### Distance to the site's neighbours, change in volume per atom, substitution energy and density of states near the Fermi level of point defects in crystals that contain bismuth

Calculations with PBEsol in the unnamed plane-wave code gave the distance to the site's neighbours, change in volume per atom, substitution energy and density of states near the Fermi level of 7 point defects in crystals that contain bismuth shown in the table.

| crystal | crystal structure | defect | mean distance to neighbours (Å) | change in volume (%) | substitution energy (eV) | DOS within 0.4 eV of the Fermi level (states/eV per atom) |
|---|---|---|---|---|---|---|
| La2BiO2 | I4/mmm | Mo-doped, cell of 25 atoms | 3.809 | 2.38 | 5.415 | 0.220 |
| Bi2Se | P-3m1 | P-doped, cell of 36 atoms | 2.936 | −1.31 | 1.339 | 0.565 |
| Pt2Bi3Sb | R-3 | Cd-doped, cell of 24 atoms | 2.855 | 0.27 | 1.154 | 0.416 |
| Th2Sn3Bi3 | R-3m | Al-doped, cell of 32 atoms | 3.338 | −0.66 | 0.436 | 0.572 |
| GaBi | zinc blende | Sn-doped, cell of 32 atoms | 2.628 | −0.85 | −0.011 | 0.186 |
| Sc2BiP | P6_3/mmc | Sb-doped, cell of 32 atoms | 2.974 | −0.39 | −0.401 | 0.600 |
| BaBiO3 | R-3 | Sn-doped, cell of 30 atoms | 2.085 | −2.29 | −1.766 | 0.118 |

Change in volume per atom: maximum 2.38 % for Mo-doped La2BiO2, minimum −2.29 % for Sn-doped BaBiO3. Distance to the site's neighbours and change in volume per atom tend to rise together across the table. The tendency does not hold for Al-doped Th2Sn3Bi3 compared with Cd-doped Pt2Bi3Sb. Although Al-doped Th2Sn3Bi3 has the larger distance to the site's neighbours (3.338 Å, against 2.855 Å for Cd-doped Pt2Bi3Sb), its change in volume per atom of −0.66 % is smaller than the 0.27 % of Cd-doped Pt2Bi3Sb. Neutral defects only. Atoms added or removed are exchanged with the pure elements.